Crystals that contain carbon: Poisson's ratio, volume per atom and Debye temperature

Listed here are 13 crystals that contain carbon and their Poisson's ratio, volume per atom and Debye temperature, each value calculated by UPET 0.3.1 with PET-OMat-S.

```
crystal              Poisson's ratio  volume per atom (Å³)  elastic Debye temperature (K)
NbVC (P3m1)                     0.34                12.628                            477
Si3Ge2Pb3C4 (Cm)                0.33                18.091                            257
TiRuWC (P6_3mc)                 0.31                12.872                            437
TaNbC2 (P-6)                    0.30                12.326                            491
TaMoC2 (P4/mmm)                 0.29                10.838                            563
Si4GeC3 (P-4m2)                 0.27                12.571                            671
Hf2TiNb2C2N3 (Imm2)             0.26                11.296                            571
Ta6C5 (C2/m)                    0.26                12.127                            470
TaNbC2 (C2/m)                   0.26                11.332                            587
Zr6CN5 (P2/m)                   0.25                12.296                            632
Ta2W4CN5 (P3m1)                 0.24                10.536                            567
Hf2TiCN2 (Imm2)                 0.24                11.333                            559
FeBC (P6_3mc)                   0.20                 7.775                            747
```

The Poisson's ratio of NbVC, 0.34, is the highest in the table. That of FeBC, 0.20, is the lowest. Crystals with a higher Poisson's ratio mostly have a larger volume per atom, with some exceptions. TaMoC2 and Zr6CN5 go against this: TaMoC2 has the higher Poisson's ratio (0.29 against 0.25) but the smaller volume per atom (10.838 Å³ against 12.296 Å³). Poisson's ratio averages 0.25 over the 4 crystals that contain nitrogen and 0.28 over the remaining ones.